I ran PBE calculations in the unnamed code for 13 elemental crystals, and the table collects the resulting density and volume per atom.

```
crystal	structure	density (g/cm³)	volume per atom (Å³)
Li	P-6m2	0.6	20.32
Ca	C2/m	1.6	42.35
P	I2_13	2.1	24.33
P	P6_422	2.6	20.08
Sc	fcc	3.0	24.77
As	P6_422	4.7	26.43
Te	P4/mbm	5.4	39.06
Nb	R-3m	8.4	18.43
Rh	I4_1/amd	11.0	15.60
Ru	fcc	12.1	13.83
W	R32	16.0	19.05
Ir	hcp	21.9	14.56
Os	C2/m	22.0	14.34
```

The density is highest for Os, with 22.0 g/cm³, and lowest for Li, with 0.6 g/cm³. If you compare volumes per atom and densities, the crystals with the larger volumes per atom mostly have the lower densities. The trend does not hold everywhere. Te has a larger volume per atom than Li (39.06 Å³ vs. 20.32 Å³), and still its density (5.4 g/cm³) is higher than that of Li (0.6 g/cm³). Why is Te denser than Li when its atoms have more room? Because its atoms are heavier on average, 128 u against 7 u. Density is mean atomic mass divided by volume per atom, and here the larger mass outweighs the larger volume. A similar case is As against P (I2_13). The volume per atom of As is larger (26.43 Å³ versus 24.33 Å³), but its density of 4.7 g/cm³ is higher than the 2.1 g/cm³ of P (I2_13). Although the atoms of As take up more room than those of P (I2_13), As is denser. This comes down to mass. The mean atomic mass is 75 u for As and 31 u for P (I2_13), and since density is mean atomic mass divided by volume per atom, the higher mass wins out. Measured volumes are usually a little smaller than those from PBE, so its densities are usually slightly too low.